### The maximum zone-centre phonon frequency without LO shift and minimum optical phonon frequency of crystals that contain phosphorus

In this table you will find 21 crystals that contain phosphorus. I computed their maximum zone-centre phonon frequency without LO shift and minimum optical phonon frequency with PET-OMAD-S+D3(BJ), running UPET. The mean atomic mass in the table is not a result of the calculations. It follows directly from the formula.

```
crystal            mean atomic mass (u)  max. phonon at Γ, no LO shift (cm⁻¹)  min. optical phonon at Γ (cm⁻¹)
In3SbAsP (Imm2)                    95.4                                   302                               37
Ga3SbAsP (Imm2)                    72.8                                   338                               57
In6SbAsP4 (Cm)                     84.1                                   339                               43
In5As2P3 (Imm2)                    81.7                                   342                               44
Ga6As5P (P3m1)                     68.7                                   361                               36
NaPTeSe (P3m1)                     65.1                                   368                              -75
Ga6SbAsP4 (Cm)                     61.6                                   384                               60
AlGa2As2P (I-4m2)                  57.9                                   390                               70
AlInSbP (Pmm2)                     73.6                                   396                               56
MgCdPI (P3m1)                      73.6                                   399                               31
NbP (I4_1md)                       61.9                                   402                              179
Al2AsP (P3m1)                      40.0                                   425                               74
AlInP2 (P-4m2)                     50.9                                   426                               84
AlGa7As5P3 (Cm)                    61.4                                   429                               55
AlGeP (P3m1)                       43.5                                   445                               65
Al3In2P5 (Imm2)                    46.5                                   448                               55
Al6SbAsP4 (Cm)                     40.2                                   448                               70
Al4Ga2AsP5 (Cm)                    39.8                                   451                               67
SiPbP2 (R3m)                       74.3                                   521                               48
Al2PN (P3m1)                       24.7                                   729                               83
B2PN (Cmm2)                        16.7                                  1216                              -47
```

Where the maximum zone-centre phonon frequency without LO shift is higher, the mean atomic mass is mostly lower. I would point to SiPbP2 and AlGa2As2P as a case that goes against this. Although SiPbP2 has the higher maximum zone-centre phonon frequency without LO shift (521 cm⁻¹, compared with 390 cm⁻¹), its mean atomic mass (74.3 u) is higher than that of AlGa2As2P (57.9 u).

Keep in mind how I read this table: any negative phonon frequency is an imaginary one, so the structure it belongs to is not stable in this form.